**Films that contain sulfur: band gap, mean nearest-neighbour distance, surface energy and electron affinity**

The following table gives calculated values of band gap, mean nearest-neighbour distance, surface energy and electron affinity for 7 films that contain sulfur. All calculations used r2SCAN and were run in the unnamed plane-wave code.

```json
[
  {"crystal": "RuS2(001)", "crystal structure": "Pnnm", "film": "19.8 Å", "band gap (eV)": 0.3, "mean nearest-neighbour distance (Å)": 2.2475, "surface energy (J/m²)": 1.6, "electron affinity (eV)": 4.71},
  {"crystal": "ZnS(110)", "crystal structure": "zinc blende", "film": "7.7 Å", "band gap (eV)": 3.0, "mean nearest-neighbour distance (Å)": 2.2724, "surface energy (J/m²)": 0.5, "electron affinity (eV)": 3.33},
  {"crystal": "InAgS2(010)", "crystal structure": "Pna2_1", "film": "16.3 Å", "band gap (eV)": 1.3, "mean nearest-neighbour distance (Å)": 2.4701, "surface energy (J/m²)": 0.4, "electron affinity (eV)": 4.70},
  {"crystal": "CdS(110)", "crystal structure": "zinc blende", "film": "10.3 Å", "band gap (eV)": 2.0, "mean nearest-neighbour distance (Å)": 2.4982, "surface energy (J/m²)": 0.5, "electron affinity (eV)": 4.22},
  {"crystal": "ScInS2(11-20)", "crystal structure": "P6_3/mmc", "film": "9.2 Å", "band gap (eV)": 1.3, "mean nearest-neighbour distance (Å)": 2.6099, "surface energy (J/m²)": 0.6, "electron affinity (eV)": 3.02},
  {"crystal": "MgCd4Te4S(010)", "crystal structure": "Cm", "film": "4.6 Å", "band gap (eV)": 2.6, "mean nearest-neighbour distance (Å)": 2.6385, "surface energy (J/m²)": 0.3, "electron affinity (eV)": 3.28},
  {"crystal": "KBiS2(11-20)", "crystal structure": "R-3m", "film": "8.2 Å", "band gap (eV)": 2.4, "mean nearest-neighbour distance (Å)": 2.7155, "surface energy (J/m²)": 0.3, "electron affinity (eV)": 2.17}
]
```

A larger electron affinity mostly goes with a smaller mean nearest-neighbour distance in this table. Compare InAgS2(010) and ZnS(110): the electron affinity is 4.70 eV for InAgS2(010) and 3.33 eV for ZnS(110), so InAgS2(010) has the larger electron affinity. Its mean nearest-neighbour distance, however, is larger: 2.4701 Å against 2.2724 Å. The electron affinity is largest for RuS2(001) and smallest for KBiS2(11-20), at 4.71 eV and 2.17 eV respectively.